For 10 crystals of space group C222, the table gives the lattice parameter b and lattice parameter c. The values come from calculations with optB86b-vdW, carried out in VASP 6.6.1.

```
crystal     b (Å)   c (Å)
HfW2Si6     8.180  6.5410
Ti3VSi8     8.484  4.7462
Ti3TaSi8    8.571  4.8089
Ti3NbSi8    8.575  4.8115
Y2Sc5AlN8   9.081  6.4772
Y2Sc5InN8   9.218  6.5534
CoAuSn8    11.503  6.4192
CoNiSn8    11.511  6.2117
CoAgSn8    11.521  6.4238
CoCuSn8    11.545  6.2917
```

Of all crystals in the table, CoCuSn8 has the largest lattice parameter b, at 11.545 Å. The smallest lattice parameter b belongs to HfW2Si6, at 8.180 Å. Within this set, knowing the lattice parameter b of a crystal says little about its lattice parameter c. The series CoCuSn8 11.545 Å, CoAgSn8 11.521 Å, CoAuSn8 11.503 Å replaces one element by its heavier homologues. Each replacement lowers the lattice parameter b. For the 4 crystals that contain tin, the mean lattice parameter b is 11.520 Å. It is 8.685 Å for all other crystals.